Here 13 point defects in crystals that contain titanium are compared by their change in volume per atom, maximum atomic spin moment and gap between filled and empty levels, each value calculated with r2SCAN as implemented in the unnamed plane-wave code.

```
crystal     crystal structure                      defect  change in volume (%)  max. spin moment of an atom (μB)  gap between filled and empty levels (eV)
TiSiC2                    R3m   P-doped, cell of 48 atoms                 2.067                             0.101                                      0.00
ZrTi2Pb3O9               Cmm2  Sb-doped, cell of 30 atoms                 2.955                             0.110                                      0.25
Ti2Pt2SiGe              P-4m2  Cu-doped, cell of 24 atoms                -1.104                             0.149                                      0.00
PbTiO3                 P2_1/m  Bi-doped, cell of 30 atoms                 0.613                             0.159                                      0.60
CaTiGeO5                 C2/c  Ga-doped, cell of 32 atoms                 1.192                             0.284                                      0.00
TiZnO3                    R-3  In-doped, cell of 40 atoms                 1.699                             0.319                                      0.13
CaTiO3                   Pnma   P-doped, cell of 40 atoms                 5.058                             0.430                                      0.69
TiBi2O5                Cmc2_1   P-doped, cell of 32 atoms                 4.366                             0.453                                      0.84
TiO2                   P6_222                     16.7% N                 2.660                             0.615                                      0.71
SrLiTiH6                F-43m  Zn-doped, cell of 36 atoms                -1.341                             0.673                                      0.00
MgTi2O5                  Cmcm  Cu-doped, cell of 48 atoms                 0.074                             0.695                                      1.26
Ba2ZrTiO6                Pmm2   V-doped, cell of 40 atoms                -0.279                             0.747                                      0.91
BaSrZrTiO6             P4_2/m   V-doped, cell of 40 atoms                -1.757                             0.748                                      0.95
```

Splitting the table helps. For the 10 crystals that contain oxygen, the mean gap between filled and empty levels is 0.63 eV, and for the remaining ones it is 0.00 eV. If the rows are compared pairwise, the one with the larger maximum atomic spin moment usually also has the larger gap between filled and empty levels. Zn-doped SrLiTiH6 runs against this trend. Its maximum atomic spin moment is larger than that of Bi-doped PbTiO3 (0.673 μB against 0.159 μB), yet its gap between filled and empty levels is smaller (0.00 eV against 0.60 eV). Another exception appears with Ga-doped CaTiGeO5 and Sb-doped ZrTi2Pb3O9: Ga-doped CaTiGeO5 has the larger maximum atomic spin moment (0.284 μB against 0.110 μB), yet its gap between filled and empty levels is smaller than that of Sb-doped ZrTi2Pb3O9 (0.00 eV against 0.25 eV).